### Calculated volume per atom, formation energy, maximum zone-centre phonon frequency without LO shift and minimum optical phonon frequency of crystals that contain tin

The table below lists the volume per atom, formation energy, maximum zone-centre phonon frequency without LO shift and minimum optical phonon frequency of 11 crystals that contain tin, all calculated with PBEsol in the unnamed code.

```
crystal,structure,volume per atom (Å³),formation energy (eV/atom),"max. phonon at Γ, no LO shift (cm⁻¹)",min. optical phonon at Γ (cm⁻¹)
Si3Ge2SnN8,Cc,12.1,-0.588,1003.9,98.93
Si4SnC5,P3m1,11.4,0.045,920.2,98.43
InSn,NiAs type,28.3,0.074,125.5,76.00
Li2SnF6,P321,11.5,-2.737,572.2,56.96
SiSnP2,I-42d,20.7,0.008,483.4,56.32
ZnSnSb2,I-42d,31.0,-0.018,201.4,43.25
Sn3Sb,I-42d,27.3,-0.017,129.1,24.55
InSn3,I-42d,26.6,-0.016,144.5,19.82
Sn3Bi,I-42d,28.4,-0.005,128.4,16.03
ZrSnPb2O6,Pmm2,14.1,-2.001,751.6,-80.14
SnSiO4,F-43m,22.4,-2.008,1080.0,-120.60
```

As a rule, though not without exceptions, the crystals whose maximum zone-centre phonon frequency without LO shift is higher are those whose volume per atom is smaller. A case that does not fit is that of SnSiO4 and Li2SnF6. The maximum zone-centre phonon frequency without LO shift is 1080.0 cm⁻¹ for SnSiO4 and 572.2 cm⁻¹ for Li2SnF6, and the volume per atom is 22.4 Å³ and 11.5 Å³, so the crystal with the higher maximum zone-centre phonon frequency without LO shift here has the larger volume per atom. ZnSnSb2 and InSn also do not follow the tendency. Of the two, ZnSnSb2 has the higher maximum zone-centre phonon frequency without LO shift, 201.4 cm⁻¹ against 125.5 cm⁻¹. Its volume per atom, however, is larger, at 31.0 Å³ against 28.3 Å³ for InSn. The values of maximum zone-centre phonon frequency without LO shift span the interval between InSn, at 125.5 cm⁻¹, and SnSiO4, at 1080.0 cm⁻¹. Averaged over the 4 crystals that contain silicon, the maximum zone-centre phonon frequency without LO shift is 871.9 cm⁻¹. For the remaining crystals the mean is 293.2 cm⁻¹. In the table of phonon frequencies, a negative value stands for an imaginary frequency. An imaginary frequency means that the structure is not stable in this form.